# Band gaps of crystals that contain bismuth

Here you find calculated band gaps for 11 crystals that contain bismuth. The method is HSE06, and the program is VASP. The crystal structures were relaxed beforehand with another method, PBEsol. The mean atomic mass is not a calculated result. It follows from the formula.

\begin{tabular}{lrr}
\hline
crystal & band gap (eV) & mean atomic mass (u) \\
\hline
NbBiO4 (Pnna) & 4.3 & 60.98 \\
YV2BiO8 (I-4m2) & 4.0 & 43.98 \\
ScBiO3 (Cc) & 3.8 & 60.39 \\
Li2BiAsO6 (R3) & 3.1 & 39.38 \\
ScBiO3 (P4mm) & 2.3 & 60.39 \\
NaBiSe2 (R-3m) & 1.7 & 97.48 \\
Bi4Te3S3 (Cm) & 0.8 & 131.49 \\
Ba3BiN (Pm-3m) & 0.3 & 127.00 \\
Al2BiAs (P3m1) & 0.2 & 84.47 \\
CaAuBi (half-Heusler) & 0.0 & 148.68 \\
AlRuBi2O6 (C2/m) & 0.0 & 64.20 \\
\hline
\end{tabular}

Crystals with a larger band gap tend to have a lower mean atomic mass. Compare Bi4Te3S3 (band gap 0.8 eV, mean atomic mass 131.49 u) with AlRuBi2O6 (band gap 0.0 eV, mean atomic mass 64.20 u). Bi4Te3S3 has the larger band gap, yet the higher mean atomic mass. There is a further exception. NbBiO4 has a larger band gap than Li2BiAsO6, 4.3 eV against 3.1 eV. Its mean atomic mass, however, is higher. The values are 60.98 u for NbBiO4 and 39.38 u for Li2BiAsO6. The mean band gap is 2.9 eV for the 6 crystals that contain oxygen. It is 0.6 eV for the remaining crystals.